Below are 7 sheets that contain oxygen with their layer spacing, mean nearest-neighbour distance and ionisation energy, each calculated with PBE+D3(BJ) using CP2K.

| crystal | form | layer spacing (Å) | mean nearest-neighbour distance (Å) | ionisation energy (eV) |
|---|---|---|---|---|
| LaIO | 2 layers | 9.0694 | 2.7618 | 6.6 |
| Tl2O | turned 180°, Tl over Tl | 6.9842 | 2.5673 | 4.5 |
| LuBiS2O | 2 layers | 13.8237 | 2.4573 | 5.0 |
| SnO | 5 layers | 4.8033 | 2.2706 | 4.1 |
| SnO2 | parallel, O over a deeper O | 4.3358 | 2.1414 | 8.6 |
| LiIO4 | 4 layers | 3.0444 | 1.8914 | 8.5 |
| As2O3 | 3 layers | 4.3649 | 1.8272 | 6.0 |

In most pairs of crystals, the one with the larger mean nearest-neighbour distance also has the larger layer spacing. Compared with LuBiS2O, LaIO has a larger mean nearest-neighbour distance (2.7618 Å against 2.4573 Å) and still a layer spacing that is smaller (9.0694 Å against 13.8237 Å). No crystal here exceeds LaIO in mean nearest-neighbour distance (2.7618 Å), and none falls below As2O3 (1.8272 Å).